## Calculated values of lattice parameter a and density for a set of crystals with the rock-salt structure

For this table we calculated the lattice parameter a and density of 7 crystals with the rock-salt structure, using PBE+D4 as implemented in VASP 6.6.1. Mean atomic masses are taken from the formulas and are not part of the calculated output.

| crystal | mean atomic mass (u) | a (Å) | density (g/cm³) |
|---|---|---|---|
| RbBr | 82.7 | 6.94 | 3.3 |
| MnS | 43.5 | 4.95 | 4.7 |
| InP | 72.9 | 5.47 | 5.9 |
| YSb | 105.3 | 6.13 | 6.1 |
| TiSn | 83.3 | 5.55 | 6.5 |
| WGe | 128.2 | 5.12 | 12.7 |
| HfC | 95.3 | 4.62 | 12.8 |

- There is a general trend in the table for the density to be higher where the mean atomic mass is higher.
- One exception is RbBr. Its mean atomic mass is higher than that of MnS (82.7 u against 43.5 u), yet its density is lower (3.3 g/cm³ against 4.7 g/cm³).
- Although its atoms are heavier, RbBr is the less dense of the two because they take up more room, 41.70 Å³ per atom against 15.21 Å³ for MnS.
- The highest density in this set belongs to HfC (12.8 g/cm³). The lowest belongs to RbBr (3.3 g/cm³).